## Volume per atom and density for a set of crystals that contain copper

Here we look at 11 crystals that contain copper. Their volume per atom and density were calculated in SevenNet 0.13.0 with SevenNet-0, and the table below shows the results. The column with the mean atomic mass is derived from the formula and does not come from the calculations. Keep in mind that these calculations say nothing about whether every crystal here can be made, and some are known only on paper.

| crystal | structure | volume per atom (Å³) | density (g/cm³) | mean atomic mass (u) |
|---|---|---|---|---|
| CuSO4 | Cmcm | 11.653 | 3.8 | 26.60 |
| CuF2 | P2_1/c | 11.984 | 4.7 | 33.85 |
| CuF2 | rutile | 11.582 | 4.9 | 33.85 |
| Cu3O4 | Fd-3m | 10.291 | 5.9 | 36.38 |
| ZnCuSi | P-62m | 14.481 | 6.0 | 52.34 |
| Cu2O | P4_32_12 | 12.724 | 6.2 | 47.70 |
| CuPbSO | Pmmm | 17.672 | 7.5 | 79.70 |
| Nb2CuRu | Cmmm | 15.854 | 9.2 | 87.61 |
| Co2NiCu4Pt | P4mm | 11.936 | 10.9 | 78.23 |
| AlCuPtRh | F-43m | 13.982 | 11.5 | 97.13 |
| CuIr | P-3m1 | 13.493 | 15.7 | 127.88 |

There is a general tendency in the table for the mean atomic mass to increase as the volume per atom increases. Contrary to this tendency, CuPbSO has a larger volume per atom than CuIr (17.672 Å³ against 13.493 Å³), while its mean atomic mass is lower (79.70 u against 127.88 u). A further exception is CuSO4. Its volume per atom of 11.653 Å³ is larger than that of Cu3O4, which has 10.291 Å³, but its mean atomic mass is lower, at 26.60 u compared with 36.38 u. CuF2 (P2_1/c) and Co2NiCu4Pt have nearly equal volumes per atom, 11.984 Å³ and 11.936 Å³, yet quite different mean atomic masses, 33.85 u and 78.23 u. Of all the crystals here, CuPbSO has the largest volume per atom (17.672 Å³), while Cu3O4 has the smallest (10.291 Å³).